## Worked example with crystals of space group Cmcm and their mean nearest-neighbour distance, Fermi velocity, density and density of states near the Fermi level

For this exercise we took 6 crystals of space group Cmcm and calculated their mean nearest-neighbour distance, Fermi velocity, density and density of states near the Fermi level with AM05, using VASP. The results are in the table.

```
crystal,mean nearest-neighbour distance (Å),mean Fermi velocity (×10⁵ m/s),density (g/cm³),DOS within 0.2 eV of the Fermi level (states/eV per atom)
ThPt,2.980,5.119,14.886,0.69
ThAu,2.971,3.324,14.232,1.03
ThRh,2.851,5.697,12.447,0.60
Pd,2.637,3.177,11.654,1.64
ThAl,2.881,3.512,8.303,1.02
NiB,1.937,4.639,7.395,0.28
```

- When we sorted the crystals by mean nearest-neighbour distance, the density mostly rose along with it: where the mean nearest-neighbour distance was larger, the density was usually higher too.
- The trend breaks for ThAl and ThRh. Although the mean nearest-neighbour distance of ThAl is larger (2.881 Å, compared with 2.851 Å for ThRh), the density of ThAl is lower (8.303 g/cm³, compared with 12.447 g/cm³).
- The mean nearest-neighbour distance was largest for ThPt at 2.980 Å and smallest for NiB at 1.937 Å.
- ThRh and ThAl had nearly the same mean nearest-neighbour distance (2.851 Å and 2.881 Å), but their density differed clearly: 12.447 g/cm³ against 8.303 g/cm³.